VASP was used with r2SCAN to calculate the density and volume per atom of 15 crystals that contain sodium. The table gives the results.

| crystal | structure | density (g/cm³) | volume per atom (Å³) |
|---|---|---|---|
| Na3ScCl4F2 | I4/mmm | 1.637 | 29.79 |
| NaAsCO | R3m | 1.801 | 29.55 |
| Na2BH4ClO4 | P4/nmm | 2.149 | 10.32 |
| NaNO3 | R-3c | 2.345 | 12.04 |
| Na2BrCl | P4/mmm | 2.786 | 24.04 |
| Na3AgO | Pm-3m | 3.328 | 19.24 |
| RbNaO2 | Pmmn | 3.366 | 17.32 |
| NaIO3 | R3m | 3.736 | 17.59 |
| Cs2NaYBr6 | Fm-3m | 3.914 | 36.36 |
| NaScSn | half-Heusler | 4.042 | 25.56 |
| NaLaZr2O6 | P4/mmm | 5.247 | 13.94 |
| NaSc2AgTe2Se2 | P4/mmm | 5.474 | 24.04 |
| Na2Sb4O11 | R-3c | 5.884 | 11.77 |
| NaBiTe2 | R-3m | 6.136 | 32.96 |
| ThNa | Cmmm | 6.317 | 33.52 |

The table shows no clear relation between the density and the volume per atom. The density follows from two numbers. One is the mean atomic mass in u. The other is the volume per atom in Å³. Their ratio times 1.6605 is the density in g/cm³. The volume per atom ranges from 10.32 Å³ for Na2BH4ClO4 to 36.36 Å³ for Cs2NaYBr6.